Calculated band gap, density and volume per atom for 13 crystals that contain fluorine. Method r2SCAN, program unnamed. The mean atomic mass needs no calculation and is given from the formula.

| crystal | structure | mean atomic mass (u) | band gap (eV) | density (g/cm³) | volume per atom (Å³) |
|---|---|---|---|---|---|
| LiF | CsCl type | 12.97 | 8.91 | 2.7 | 7.97 |
| CaH2F4 | Fddd | 16.87 | 8.66 | 2.7 | 10.53 |
| NaF | CsCl type | 20.99 | 7.06 | 3.2 | 10.90 |
| AgReF6 | R-3 | 51.01 | 0.00 | 6.5 | 13.08 |
| CaCdF4 | R-3m | 38.08 | 5.17 | 4.8 | 13.23 |
| KHF2 | I4/mcm | 19.53 | 8.00 | 2.4 | 13.26 |
| KZnF3 | P4/mmm | 32.29 | 4.48 | 4.0 | 13.29 |
| K2TiF6 | P-3m1 | 26.67 | 5.48 | 3.1 | 14.40 |
| NaF | P6_3/mmc | 20.99 | 6.34 | 2.4 | 14.74 |
| NaF | zinc blende | 20.99 | 6.26 | 2.1 | 16.22 |
| Na3OF | Pm-3m | 20.79 | 2.48 | 2.1 | 16.43 |
| RbKF2 | R-3m | 40.64 | 6.65 | 3.3 | 20.53 |
| Sc3F | Cu3Au type | 38.47 | 0.00 | 2.9 | 22.14 |

Crystals with a larger band gap mostly have a lower mean atomic mass. RbKF2 vs Na3OF: the band gap of RbKF2 is larger (6.65 eV vs 2.48 eV), its mean atomic mass higher (40.64 u vs 20.79 u). Contrary to the trend.